For this table we calculated the formation energy, density and volume per atom of 12 crystals of three elements, using PET-MAD-S 1.6 as implemented in UPET. The mean atomic mass column needs no calculation of its own, since the formula fixes it.

```
crystal           mean atomic mass (u)  formation energy (eV/atom)  density (g/cm³)  volume per atom (Å³)
CaCuAs (I4_1md)                  59.52                     -0.8983            4.891                  20.2
Ti2Si3Ge (C2)                    42.10                     -0.4772            4.878                  14.3
Zn2SeS (Ima2)                    60.45                     -0.9366            4.751                  21.1
Ge2Sb2Se5 (Cm)                   87.07                     -0.1824            5.361                  27.0
Cd4PbSe5 (Imm2)                 105.17                     -0.6839            5.676                  30.8
Mg5Cd3Te8 (P222)                 92.47                     -0.8999            4.487                  34.2
ZrHfH4 (Fd-3m)                   45.62                     -0.5584            8.424                   9.0
Al3B5As8 (Pm)                    45.90                      0.0722            4.338                  17.6
Ca3MgF8 (Cmmm)                   24.71                     -4.0979            3.262                  12.6
Si2Ge3C3 (Pm)                    38.76                      0.4401            4.712                  13.7
Hg3Te2Se (P-3m1)                155.99                     -0.0703            9.637                  26.9
ScZn3B (Pm-3m)                   50.38                      0.1423            5.768                  14.5
```

The volume per atom spans from 9.0 Å³ for ZrHfH4 up to 34.2 Å³ for Mg5Cd3Te8. Crystals with a larger volume per atom tend to have a higher mean atomic mass as well, though not in every case. The trend does not hold for Mg5Cd3Te8 and Hg3Te2Se. Mg5Cd3Te8 has a larger volume per atom than Hg3Te2Se (34.2 Å³ and 26.9 Å³). Its mean atomic mass of 92.47 u is still lower than the 155.99 u of Hg3Te2Se. Of the crystals in the table, 4 contain selenium. Their mean volume per atom is 26.4 Å³, while the rest average 17.0 Å³.